The effective electron mass and band gap of crystals of space group P1

Listed below are the effective electron mass and band gap of 11 crystals of space group P1, each of them calculated at the GLLB-SC level with GPAW 26.7.0. The calculations start from crystal structures that had already been relaxed with PBEsol.

| crystal | electron mass (mₑ) | band gap (eV) |
|---|---|---|
| MgZnCd2Te3S | 0.15 | 2.2 |
| MgZnCd2Te2S2 | 0.17 | 2.5 |
| Mg3ZnCd2Se6 | 0.18 | 2.9 |
| Mg3ZnSi4As8 | 0.19 | 2.0 |
| MgZnCd2TeS3 | 0.20 | 2.8 |
| Mg4SiGeSn2N8 | 0.27 | 3.5 |
| Mg4Hf2SiGeN8 | 0.34 | 4.9 |
| HfSi4GeN8 | 0.51 | 4.3 |
| Si2As3PO14 | 0.56 | 5.1 |
| BaPb2As2O8 | 0.56 | 5.4 |
| SiGeSeS3 | 0.75 | 3.3 |

On the whole, crystals with a larger band gap also tend to have a larger effective electron mass, although the tendency is not without exceptions. An exception can be seen in Mg4Hf2SiGeN8 compared with SiGeSeS3, since Mg4Hf2SiGeN8 has a larger band gap (4.9 eV as opposed to 3.3 eV) but a smaller effective electron mass (0.34 mₑ as opposed to 0.75 mₑ). A further exception is found for MgZnCd2Te2S2 and Mg3ZnSi4As8. Of the two, MgZnCd2Te2S2 has the larger band gap (2.5 eV against 2.0 eV), yet its effective electron mass of 0.17 mₑ is smaller than the 0.19 mₑ of Mg3ZnSi4As8. The largest effective electron mass in the table is found for SiGeSeS3, namely 0.75 mₑ, and the smallest for MgZnCd2Te3S, namely 0.15 mₑ. For the 7 crystals that contain magnesium, the effective electron mass averages 0.21 mₑ, whereas for the remaining crystals it averages 0.59 mₑ.